# Crystals of four elements: density of states near the Fermi level and Fermi velocity from calculations

What you see in the table are the density of states near the Fermi level and Fermi velocity of 9 crystals of four elements, calculated with vdW-DF using SIESTA 5.4.2. Before any of this, the structures had already been relaxed with PBE. Keep in mind that the mean atomic mass comes from the formula, not from the calculations.

| crystal | structure | DOS within 0.2 eV of the Fermi level (states/eV per atom) | mean atomic mass (u) | mean Fermi velocity (×10⁵ m/s) |
|---|---|---|---|---|
| TaCoRhIr | Pmmm | 0.64 | 134 | 4.04 |
| TaCoIrRu | Pmmm | 0.84 | 133 | 3.96 |
| TaNbSiC | R3m | 0.68 | 78 | 4.90 |
| ZrTaSiC | R3m | 0.64 | 78 | 3.98 |
| ZrHfCN | R3m | 0.25 | 74 | 8.35 |
| AlInSbN | P3m1 | 0.22 | 69 | 4.53 |
| TaVSiC | R3m | 0.92 | 68 | 3.41 |
| TiTaSiC | R3m | 0.61 | 67 | 4.26 |
| AlGaSbN | P3m1 | 0.24 | 58 | 8.58 |

If you scan the density of states near the Fermi level column, the top value belongs to TaVSiC with 0.92 states/eV per atom and the bottom value to AlInSbN with 0.22 states/eV per atom. If you sort by Fermi velocity, the density of states near the Fermi level tends to drop as you go along. It is a tendency, not a strict rule. Not every pair fits. For TaNbSiC the Fermi velocity is 4.90 ×10⁵ m/s and for TiTaSiC it is 4.26 ×10⁵ m/s, so TaNbSiC is ahead there. Its density of states near the Fermi level, however, is higher: 0.68 states/eV per atom for TaNbSiC, 0.61 states/eV per atom for TiTaSiC. A quick split helps here: the 6 crystals that contain tantalum come to 0.72 states/eV per atom in mean density of states near the Fermi level, the others to 0.24 states/eV per atom.